Films with (100) faces that contain phosphorus: electron affinity and band gap

Below are the electron affinity and band gap for 14 films with (100) faces that contain phosphorus. I computed every value with PBE in Quantum ESPRESSO 7.5.

| crystal | crystal structure | film | electron affinity (eV) | band gap (eV) |
|---|---|---|---|---|
| Al5As2P3(100) | Imm2 | 5.9 Å | 5.096 | 0.33 |
| Ga2In3P5(100) | I-4m2 | 6.1 Å | 4.651 | 0.51 |
| Ga2InAsP2(100) | Imm2 | 6.1 Å | 4.625 | 0.53 |
| GaAlP2(100) | P-4m2 | 5.8 Å | 5.036 | 0.53 |
| Al2PN(100) | P-4m2 | 12.4 Å | 4.172 | 0.67 |
| Al2AsP(100) | P-4m2 | 9.9 Å | 4.587 | 0.84 |
| AlGa2SbP2(100) | I-4m2 | 4.1 Å | 3.778 | 0.94 |
| Ga5Sb2As2P(100) | Imm2 | 8.3 Å | 3.890 | 0.94 |
| Ga4In2AsP4N(100) | – | 8 Å, N at the surface | 4.220 | 0.96 |
| Ga2In3As4P(100) | Imm2 | 4.2 Å | 3.881 | 1.21 |
| Al5AsP3N(100) | – | 8 Å, N at the surface | 3.909 | 1.26 |
| GaPSe4(100) | I-4 | 12.0 Å | 4.513 | 1.32 |
| GaInAsP(100) | Pmn2_1 | 4.1 Å | 3.602 | 1.74 |
| Ga2AsP(100) | Pmn2_1 | 4.0 Å | 3.716 | 1.92 |

On the whole the band gap falls as the electron affinity rises, with some exceptions. One exception is GaPSe4(100): its electron affinity is larger than that of AlGa2SbP2(100) (4.513 eV against 3.778 eV), yet its band gap is larger (1.32 eV against 0.94 eV). Of all rows, Al5As2P3(100) shows the largest electron affinity, at 5.096 eV. The smallest electron affinity belongs to GaInAsP(100), at 3.602 eV.